## Calculated lattice parameter c and maximum zone-centre phonon frequency without LO shift for crystals with the wurtzite structure

With PET-MAD-S 1.6+D3(BJ) in UPET, we calculate the lattice parameter c and maximum zone-centre phonon frequency without LO shift of 13 crystals with the wurtzite structure and list them below.

| crystal | c (Å) | max. phonon at Γ, no LO shift (cm⁻¹) |
|---|---|---|
| BN | 4.20 | 1150.6 |
| InN | 5.68 | 579.5 |
| LiCl | 6.22 | 380.9 |
| ZnS | 6.21 | 340.8 |
| CdS | 6.70 | 306.0 |
| AuCl | 8.43 | 303.4 |
| MgTe | 7.42 | 284.7 |
| CuCl | 6.22 | 280.1 |
| ZnSe | 6.54 | 214.6 |
| AgCl | 6.78 | 213.3 |
| CdSe | 7.04 | 188.9 |
| CdTe | 7.55 | 147.0 |
| HgTe | 7.60 | 143.5 |

Crystals with a larger lattice parameter c mostly have a lower maximum zone-centre phonon frequency without LO shift. AuCl and AgCl break the tendency. The lattice parameter c is larger for AuCl (8.43 Å, against 6.78 Å), while the maximum zone-centre phonon frequency without LO shift is higher for AuCl (303.4 cm⁻¹, against 213.3 cm⁻¹).